## Table of density, mean nearest-neighbour distance and formation energy for crystals of space group P2/m

For 17 crystals of space group P2/m I calculated the density, mean nearest-neighbour distance and formation energy with LDA, using the unnamed plane-wave code. The results are in the table below.

| crystal | density (g/cm³) | mean nearest-neighbour distance (Å) | formation energy (eV/atom) |
|---|---|---|---|
| TiTaAl2 | 7.3 | 2.79 | −0.13 |
| GeSn3 | 5.8 | 2.65 | 0.04 |
| Ni2CuAu5 | 16.8 | 2.63 | 0.09 |
| ZrSnSe2S2 | 5.2 | 2.60 | −0.92 |
| In8SeS5 | 5.7 | 2.59 | −0.49 |
| Ni2Cu3Au3 | 14.5 | 2.54 | 0.02 |
| FeRuTe4 | 8.8 | 2.52 | −0.32 |
| Fe3CoNi8 | 9.4 | 2.42 | −0.06 |
| Si3Ge | 3.2 | 2.35 | 0.01 |
| FeRuSe4 | 7.9 | 2.34 | −0.49 |
| CoIr2RuSi8 | 7.5 | 2.33 | −0.50 |
| Co2PdIrSi8 | 6.5 | 2.30 | −0.53 |
| FeRuS4 | 5.7 | 2.22 | −0.84 |
| Nb2VWO8 | 7.0 | 1.94 | −2.68 |
| IrRu3O8 | 8.5 | 1.92 | −1.34 |
| V2IrRuO8 | 7.4 | 1.89 | −1.96 |
| V3IrO8 | 6.8 | 1.88 | −2.30 |

Sorting by mean nearest-neighbour distance puts the crystals roughly, but not exactly, in order of rising formation energy. One case against the trend: for ZrSnSe2S2 the mean nearest-neighbour distance is 2.60 Å and the formation energy is −0.92 eV/atom, for Si3Ge the mean nearest-neighbour distance is 2.35 Å and the formation energy is 0.01 eV/atom. The larger mean nearest-neighbour distance here comes with the lower formation energy. FeRuS4 −0.84 eV/atom, FeRuSe4 −0.49 eV/atom, FeRuTe4 −0.32 eV/atom: replacing one element by heavier members of its group raises the formation energy at every step. Nb2VWO8 and IrRu3O8 are close in mean nearest-neighbour distance, at 1.94 Å and 1.92 Å, yet their formation energies are −2.68 eV/atom and −1.34 eV/atom.